**Degree of spin polarisation near the Fermi level and lattice parameter a of crystals of space group Pmma**

For 11 crystals of space group Pmma, the degree of spin polarisation near the Fermi level and lattice parameter a were calculated with PBEsol using VASP 6.6.1. The results are given in the table.

```
crystal  degree of spin polarisation (%)   a (Å)
Fe3Co                               7.67  3.9585
CoPd                               76.06  4.2226
Co2SiGe                            55.93  4.4056
MnCoTe2                             0.76  5.2843
MnCrTe2                             8.42  5.8430
FeNi2Pt                            56.59  5.2349
FeCoNi2                            53.12  4.9215
LuInCo2                            55.67  4.8921
FeNi2Au                            66.46  5.2931
TiCu                                0.75  4.3928
YInCo2                             54.84  4.9511
```

No clear relation between the degree of spin polarisation near the Fermi level and the lattice parameter a is apparent in this table. With 76.06 %, the degree of spin polarisation near the Fermi level of CoPd is the highest in the set. With 0.75 %, that of TiCu is the lowest. The mean degree of spin polarisation near the Fermi level is 58.72 % over the 3 entries that contain nickel and 32.51 % over all other entries.